Calculated volume per atom and maximum zone-centre phonon frequency without LO shift of crystals with the cubic Laves structure that contain tantalum

Below are 6 crystals with the cubic Laves structure that contain tantalum. For each one the volume per atom and maximum zone-centre phonon frequency without LO shift were calculated with PBEsol, using VASP.

| crystal | volume per atom (Å³) | max. phonon at Γ, no LO shift (cm⁻¹) |
|---|---|---|
| HfTa2 | 19.36 | 238.40 |
| TaCo2 | 12.19 | 373.75 |
| TiTa2 | 18.45 | 262.27 |
| TaZn2 | 14.37 | 346.16 |
| ZrTa2 | 19.67 | 227.53 |
| TaFe2 | 12.54 | 372.52 |

Sorted by maximum zone-centre phonon frequency without LO shift, the crystals stand in exactly the opposite order to the one given by volume per atom.